**Calculated band gap and ionisation energy of films that contain phosphorus**

In this section we turn to 10 films that contain phosphorus, whose band gap and ionisation energy were calculated with PBEsol using Quantum ESPRESSO 7.5 and are set out in the table below.

| crystal | crystal structure | film | band gap (eV) | ionisation energy (eV) |
|---|---|---|---|---|
| InP(110) | zinc blende | 16.6 Å | 0.9 | 5.2 |
| GaIn2As2P(010) | Imm2 | 4.2 Å | 1.0 | 5.0 |
| Al4GaAsP4(010) | Cm | 7.8 Å | 1.2 | 5.6 |
| Al3In2As2P3(11-20) | R3m | 8.1 Å | 1.2 | 5.4 |
| In2AsP(11-20) | P3m1 | 8.4 Å | 1.3 | 5.2 |
| In5SbAs3P(11-20) | R3m | 4.3 Å | 1.4 | 5.1 |
| GaTlAsP(11-20) | P3m1 | 4.1 Å | 1.6 | 5.4 |
| AlP(11-20) | wurtzite | 9.7 Å | 1.8 | 5.8 |
| AlGa2In2P5(010) | Cm | 4.0 Å | 1.9 | 5.6 |
| Al4GaAs2P3(11-20) | R3m | 3.9 Å | 1.9 | 5.8 |

A mean ionisation energy of 5.6 eV is found for the 5 crystals that contain aluminium, and of 5.2 eV for the rest. Comparing the ionisation energy with the band gap, one finds that the two mostly rise together, a higher ionisation energy going with a larger band gap in most of the table. Compare Al4GaAsP4(010) and In5SbAs3P(11-20). Although the ionisation energy of Al4GaAsP4(010) is higher (5.6 eV against 5.1 eV), its band gap (1.2 eV) is smaller than the 1.4 eV of In5SbAs3P(11-20).